On the outward shift of the neighbours and maximum shift of a host atom of gallium vacancies

For 6 gallium vacancies, the outward shift of the neighbours and maximum shift of a host atom were calculated with PBEsol using VASP 6.6.1, and the results are given in the following table.

\begin{tabular}{lrrrr}
\hline
crystal & crystal structure & defect & mean outward shift of neighbours (Å) & max. shift of a host atom (Å) \\
\hline
Ga2InN3 & I-4m2 & Ga vacancy, +2\% biaxial strain in the (001) plane, cell of 29 atoms & 0.31 & 0.34 \\
ScGaN2 & P3m1 & Ga vacancy, cell of 35 atoms & 0.29 & 0.35 \\
Al3Ga2InP6 & Cm & Ga vacancy (site 2 of 2), cell of 23 atoms & 0.25 & 0.89 \\
Sr2VGaO6 & Fm-3m & Ga vacancy, cell of 39 atoms & 0.07 & 0.09 \\
GaP & zinc blende & Ga vacancy, cell of 31 atoms & -0.15 & 0.15 \\
AlGa2In2As5 & R3m & Ga vacancy (site 2 of 2), cell of 29 atoms & -0.34 & 0.85 \\
\hline
\end{tabular}

Of the crystals in the table, the Ga vacancy in Ga2InN3 had the largest outward shift of the neighbours, at 0.31 Å, and the Ga vacancy in AlGa2In2As5 the smallest, at -0.34 Å. Knowing the maximum shift of a host atom of a crystal in this table gave little indication of its outward shift of the neighbours.